Mean nearest-neighbour distance, formation energy and density of crystals that contain carbon: calculated values

This table contains 14 crystals that contain carbon. Their mean nearest-neighbour distance, formation energy and density were computed in the unnamed plane-wave code with r2SCAN. The mean atomic mass in the table is not a result of the calculations but follows from the formula.

<table>
<tr><th>crystal</th><th>structure</th><th>mean atomic mass (u)</th><th>mean nearest-neighbour distance (Å)</th><th>formation energy (eV/atom)</th><th>density (g/cm³)</th></tr>
<tr><td>TiMoSiC3</td><td>P3m1</td><td>34.7</td><td>1.9508</td><td>0.0239</td><td>4.76</td></tr>
<tr><td>TaMoCN</td><td>Pmm2</td><td>75.7</td><td>2.2063</td><td>−0.7627</td><td>11.88</td></tr>
<tr><td>TaV2MoC4</td><td>C2/m</td><td>53.4</td><td>2.0885</td><td>−0.4480</td><td>8.97</td></tr>
<tr><td>Pt4C</td><td>Pm-3m</td><td>158.5</td><td>2.2410</td><td>0.4752</td><td>18.56</td></tr>
<tr><td>TaWCN</td><td>P-6m2</td><td>97.7</td><td>2.1892</td><td>−0.6231</td><td>15.19</td></tr>
<tr><td>HfMoC</td><td>R3m</td><td>95.5</td><td>2.1633</td><td>−0.4438</td><td>11.18</td></tr>
<tr><td>Al3SiC2</td><td>P6_3/mmc</td><td>22.2</td><td>2.1631</td><td>0.0996</td><td>3.12</td></tr>
<tr><td>RuW2MoC4</td><td>Pmm2</td><td>76.6</td><td>2.1730</td><td>−0.0287</td><td>12.45</td></tr>
<tr><td>HfAlCN</td><td>R3m</td><td>57.9</td><td>2.1766</td><td>−0.9906</td><td>8.95</td></tr>
<tr><td>Ta3NbC2N2</td><td>I4/mmm</td><td>86.0</td><td>2.2102</td><td>−0.8773</td><td>13.11</td></tr>
<tr><td>Ta3W2C5</td><td>Immm</td><td>97.1</td><td>2.2011</td><td>−0.3496</td><td>14.92</td></tr>
<tr><td>Si2GeC</td><td>P6_3mc</td><td>35.2</td><td>2.0417</td><td>0.3460</td><td>3.84</td></tr>
<tr><td>Ta6AlSiC4</td><td>P-6m2</td><td>99.1</td><td>2.2884</td><td>−0.6465</td><td>12.65</td></tr>
<tr><td>TiTaC2</td><td>P-4m2</td><td>63.2</td><td>2.0637</td><td>−0.3573</td><td>7.75</td></tr>
</table>

For Pt4C a density of 18.56 g/cm³ was obtained, the highest in the set, and for Al3SiC2 one of 3.12 g/cm³, the lowest. A tendency is seen for the mean atomic mass to rise with the density: a higher density mostly goes with a higher mean atomic mass. This tendency is not followed by TaV2MoC4 and TiTaC2. Although TaV2MoC4 has the higher density (8.97 g/cm³, compared with 7.75 g/cm³ for TiTaC2), its mean atomic mass of 53.4 u is lower than the 63.2 u of TiTaC2. Heavier atoms are found in TiTaC2 than in TaV2MoC4, yet TiTaC2 is the less dense. Density equals the mean atomic mass divided by the volume per atom, and the volume per atom of TiTaC2, 13.54 Å³, is sufficiently larger than that of TaV2MoC4, 9.88 Å³, to explain this. Averaged over the 4 crystals that contain silicon, the density is 6.09 g/cm³, while the remaining crystals average 12.30 g/cm³.